Calculations with r2SCAN in VASP provided the density of states near the Fermi level and Fermi velocity of the 11 crystals that contain silver listed here. The structures used here had been relaxed with PBE in a previous step. Mean atomic masses are obtained from the chemical formula, not from the calculations.

```
crystal   structure  DOS within 0.2 eV of the Fermi level (states/eV per atom)  mean Fermi velocity (×10⁵ m/s)  mean atomic mass (u)
AgAuSn2       P-3m1                                                      0.362                          10.588                135.56
AgPtSn2       P-3m1                                                      0.381                           8.875                135.09
NiAgAuPd         Cm                                                      0.712                           3.763                117.49
NiAgSb2       P-3m1                                                      0.350                           7.398                102.52
CuAg2Sn        P3m1                                                      0.286                          11.126                 99.50
NiAg2Sn     Heusler                                                      0.506                           6.503                 98.29
Zr2Ag        I4/mmm                                                      0.529                           4.398                 96.77
Co2NiAg        Pmm2                                                      0.900                           2.956                 71.11
AlNiAg          R3m                                                      0.470                           5.394                 64.52
Al2CuAg         R3m                                                      0.269                           9.541                 56.34
TiAl2Ag         R3m                                                      0.636                           2.982                 52.43
```

The density of states near the Fermi level and the Fermi velocity tend to run in opposite directions: a higher density of states near the Fermi level usually comes with a lower Fermi velocity. The tendency fails for AgAuSn2 and NiAgSb2. Although AgAuSn2 has the higher density of states near the Fermi level, 0.362 states/eV per atom against 0.350 states/eV per atom, its Fermi velocity of 10.588 ×10⁵ m/s is higher than the 7.398 ×10⁵ m/s of NiAgSb2.

Among these crystals, the density of states near the Fermi level is highest for Co2NiAg, at 0.900 states/eV per atom, and lowest for Al2CuAg, at 0.269 states/eV per atom. A mean density of states near the Fermi level of 0.588 states/eV per atom is found for the 5 crystals that contain nickel, against 0.410 states/eV per atom for the remaining ones.